Crystals that contain iron: calculated transverse speed of sound and shear modulus

Here are the transverse speed of sound and shear modulus I calculated for 13 crystals that contain iron, using EAM as implemented in LAMMPS. The mean atomic mass is listed only for reference, since it follows from the formula rather than from the calculations. It is worth remembering that some of these crystals exist only on paper, and calculations of this kind don't show whether all of them can be made.

```
crystal             transverse speed of sound (km/s)  shear modulus (GPa)  mean atomic mass (u)
FeNi2Pt3 (P2/m)                                 1.82                 54.7                 126.4
Fe3CoPt2 (P3m1)                                 1.82                 45.0                 102.8
FeCoNi2Pt4 (Pmmm)                               1.87                 58.0                 126.6
Fe2Ni2PdPt3 (Cmmm)                              1.91                 54.6                 115.1
FeCoPt2 (Pmm2)                                  1.95                 61.9                 126.2
Fe4Co2NiPt (C2/m)                               1.96                 41.4                  74.4
Fe4Co3 (R-3m)                                   2.14                 38.0                  57.2
Fe2Co2Ni3Pt (Pmm2)                              2.28                 56.9                  75.1
FeCoNi (Pmc2_1)                                 2.47                 52.2                  57.8
Fe3Ni5 (Pm)                                     2.64                 59.7                  57.6
FeNi2Cu (P2/m)                                  2.73                 64.6                  59.2
Fe3Co (Immm)                                    3.04                 75.1                  56.6
ZrAlFe4 (Pmma)                                  3.42                 80.9                  56.9
```

The mean atomic mass tends to move opposite to the transverse speed of sound, in the sense that crystals whose transverse speed of sound is higher mostly have a lower mean atomic mass. FeNi2Cu and Fe4Co3 go against the trend. With a transverse speed of sound of 2.73 km/s, FeNi2Cu lies above Fe4Co3 at 2.14 km/s, while its mean atomic mass is higher, at 59.2 u against 57.2 u. FeCoPt2 and Fe4Co2NiPt have nearly the same transverse speed of sound, 1.95 km/s and 1.96 km/s, yet their mean atomic masses differ clearly, at 126.2 u and 74.4 u.